# Computed values of density of states near the Fermi level and volume per atom for crystals that contain hafnium

Listed below are 15 crystals that contain hafnium with their density of states near the Fermi level and volume per atom. The values were calculated in SIESTA at the optB88-vdW level.

| crystal | DOS within 0.2 eV of the Fermi level (states/eV per atom) | volume per atom (Å³) |
|---|---|---|
| ZrHfC2 (P4/mmm) | 0.1 | 12.9 |
| Zr2Hf2C3N (R-3m) | 0.1 | 12.7 |
| Hf2TeS3 (P3m1) | 0.2 | 24.7 |
| HfRuB (P-62m) | 0.3 | 13.2 |
| HfN (rock salt) | 0.3 | 11.7 |
| ZrHfN2 (P4/mmm) | 0.3 | 12.0 |
| Zr4HfN5 (R-3m) | 0.4 | 12.1 |
| HfMoTe2S2 (P3m1) | 0.4 | 24.4 |
| HfCoB (P-62m) | 0.4 | 11.8 |
| HfGa5Co (P4/mmm) | 0.4 | 16.4 |
| HfTiTa2N4 (P2/m) | 0.4 | 10.8 |
| HfFeB (P-62m) | 0.5 | 11.8 |
| ZrHfNi4Si4 (Cmmm) | 0.5 | 13.8 |
| HfTiV2N4 (P2/m) | 0.6 | 9.8 |
| HfPd (CsCl type) | 0.9 | 18.2 |

No crystal in the table had a volume per atom above that of Hf2TeS3, which was 24.7 Å³, or below that of HfTiV2N4, which was 9.8 Å³. Within this table, no clear connection was found between the density of states near the Fermi level of a crystal and its volume per atom. Splitting the table into the 6 crystals that contain nitrogen and the rest gave mean volumes per atom of 11.5 Å³ and 16.4 Å³.